### Calculated band gap and volume per atom for crystals of space group R-3m that contain tellurium

For 7 crystals of space group R-3m that contain tellurium we computed the band gap and volume per atom with optB88-vdW in CP2K 2026.2, and the results are collected in the table. The mean atomic mass is included for reference and is simply worked out from the formula of each crystal.

```
crystal,band gap (eV),mean atomic mass (u),volume per atom (Å³)
Ge2TeSe,0.3,88,26.0
As2Te2Se,0.4,97,28.1
Y4Te3,0.0,105,30.6
Nb4Te3,0.0,108,22.4
SnSb2Te4,0.2,125,34.6
LaTlTe2,0.9,150,38.7
PbBi2Te4,0.5,162,36.8
```

Sorted from the largest volume per atom to the smallest volume per atom, the list starts with LaTlTe2 at 38.7 Å³ and ends with Nb4Te3 at 22.4 Å³. The volume per atom and the mean atomic mass broadly move together here. Where the volume per atom is larger, the mean atomic mass is mostly higher too. An example that breaks the trend is As2Te2Se, which has a larger volume per atom than Nb4Te3 (28.1 Å³ and 22.4 Å³) but a mean atomic mass that is lower (97 u and 108 u).